**Calculated volume per atom and density for crystals of four elements**

For 16 crystals of four elements, we calculated the volume per atom and density with r2SCAN in the unnamed code, and the results are listed in the table. The mean atomic mass follows from the formula of each crystal and was not calculated.

| crystal | volume per atom (Å³) | density (g/cm³) | mean atomic mass (u) |
|---|---|---|---|
| Li3Al2GaO6 (C2/m) | 8.27 | 4.0 | 20 |
| Sc2AlGaO6 (Cm) | 10.97 | 4.3 | 28 |
| Sc2TaBiO8 (I-4) | 11.36 | 7.4 | 51 |
| TiAlBi2O6 (P4/mmm) | 11.47 | 8.5 | 59 |
| LiTa2AgO6 (R32) | 11.48 | 8.3 | 57 |
| YSc2Cu3O6 (C2/m) | 13.54 | 4.8 | 39 |
| Sc2V2SiGe (P4mm) | 16.79 | 4.8 | 49 |
| Al4AgAu2Pt (P2_1) | 16.81 | 9.9 | 101 |
| La2Pd4AsP3 (Amm2) | 18.14 | 8.0 | 87 |
| YCdPt2P (P4/nmm) | 19.38 | 10.7 | 124 |
| SrLaPd4Ge4 (P4/mmm) | 19.68 | 8.0 | 94 |
| MnCu3Se2S2 (Cmm2) | 20.68 | 4.7 | 58 |
| CaMgBiF (P4/nmm) | 22.38 | 5.4 | 73 |
| BePbAsP (R3m) | 22.44 | 6.0 | 81 |
| La2Ga5In5Ni (I-4m2) | 23.03 | 7.0 | 97 |
| Cs2InCuCl6 (Fm-3m) | 26.72 | 4.1 | 66 |

If we sort the table by volume per atom, Cs2InCuCl6 comes out on top with 26.72 Å³ and Li3Al2GaO6 at the bottom with 8.27 Å³. As a rule, the crystals with a larger volume per atom also have a higher mean atomic mass, though the rule is not strict. The tendency does not hold everywhere. Take Cs2InCuCl6 and Al4AgAu2Pt: Cs2InCuCl6 has the larger volume per atom, 26.72 Å³ against 16.81 Å³, but its mean atomic mass of 66 u is lower than the 101 u of Al4AgAu2Pt. The volume per atom hardly differs between Sc2V2SiGe (16.79 Å³) and Al4AgAu2Pt (16.81 Å³). The mean atomic mass, on the other hand, does: 49 u against 101 u. It helps to group the crystals. Those that contain oxygen, 6 in all, have a mean volume per atom of 11.18 Å³, while the others come to 20.61 Å³.